### Calculated surface energy and mean nearest-neighbour distance for films that contain zinc

Each row of the table is one of 17 films that contain zinc, and the columns give the surface energy and mean nearest-neighbour distance. All values come from calculations with SevenNet-0, run in SevenNet 0.13.0.

```
crystal            crystal structure    film  surface energy (J/m²)  mean nearest-neighbour distance (Å)
Ba3ZnP2S(110)                 P4/mmm  13.2 Å                  0.269                                2.767
HgZnTe2(110)                   I-42d  13.4 Å                  0.137                                2.694
ZnCd4Te4Se(11-20)                R3m   4.5 Å                  0.130                                2.678
ZnCd2Te3(100)                   Imm2   4.5 Å                  0.128                                2.675
CaZn2Si2(100)                   Imm2   6.1 Å                  0.557                                2.600
Zn2GeSnAs4(100)                  I-4  14.4 Å                  0.536                                2.496
ZnGaAgSe3(010)                    Cm   6.0 Å                  0.239                                2.445
MgZnSe2(11-20)                   R3m   4.1 Å                  0.309                                2.438
Zn3HgS4(010)                      Cm   5.8 Å                  0.311                                2.327
Zn2BeSe2S(11-20)                P3m1   5.7 Å                  0.241                                2.262
Mg4ZnO5(010)                    Immm   6.3 Å                  0.846                                2.117
Mg3Zn2O5(100)                   C2/m  13.1 Å                  2.235                                2.035
ZnF2(001)                     rutile   4.7 Å                  0.690                                1.905
ZnGeO3(100)                     Pnma  10.1 Å                  0.702                                1.900
ZnSiO3(100)                     C2/m  11.8 Å                  1.575                                1.826
ZnSiN2(11-20)                    R3m   7.7 Å                  0.954                                1.773
Zn2SiO4(110)                   I-42d   7.5 Å                  0.836                                1.718
```

Mg3Zn2O5(100) has the highest surface energy in this set, 2.235 J/m², while ZnCd2Te3(100) has the lowest, 0.128 J/m². There is a tendency, with some exceptions, for the surface energy to be lower in crystals where the mean nearest-neighbour distance is larger. Compare CaZn2Si2(100) with Zn2BeSe2S(11-20). Although CaZn2Si2(100) has the larger mean nearest-neighbour distance (2.600 Å, against 2.262 Å for Zn2BeSe2S(11-20)), its surface energy of 0.557 J/m² is higher than the 0.241 J/m² of Zn2BeSe2S(11-20). Among the crystals, 5 contain oxygen. Their mean surface energy is 1.239 J/m², compared with 0.375 J/m² for the others.